Calculated here with EAM in LAMMPS: Poisson's ratio, maximum zone-centre phonon frequency without LO shift, transverse speed of sound and bulk modulus of 10 crystals that contain tantalum, one row per crystal.

| crystal | structure | Poisson's ratio | max. phonon at Γ, no LO shift (cm⁻¹) | transverse speed of sound (km/s) | bulk modulus (GPa) |
|---|---|---|---|---|---|
| TaW7 | P-4m2 | 0.292 | 273.55 | 2.6 | 258.8 |
| Ta5Mo3 | P4/mmm | 0.329 | 206.27 | 2.4 | 209.6 |
| Ta3WMo3 | R3m | 0.314 | 227.92 | 2.6 | 233.2 |
| TaW4 | C2/m | 0.294 | 218.32 | 2.7 | 283.8 |
| Ta2Co9Mo | R3m | 0.370 | 295.82 | 2.2 | 195.0 |
| Ta3WMo2 | P4/mmm | 0.320 | 210.46 | 2.5 | 225.2 |
| TaW3 | R-3m | 0.297 | 225.50 | 2.7 | 279.5 |
| Ta8Co | I4/mmm | 0.353 | 165.29 | 1.9 | 175.0 |
| TaMo | Cmmm | 0.324 | 224.10 | 2.6 | 231.8 |
| TaPtMo2 | P4_2/mmc | 0.330 | 322.44 | 2.6 | 243.8 |

Sorting by bulk modulus roughly sorts by transverse speed of sound as well, with a higher bulk modulus usually meaning a higher transverse speed of sound. The 5 crystals that contain tungsten have a mean bulk modulus of 256.1 GPa, against 211.0 GPa for the rest.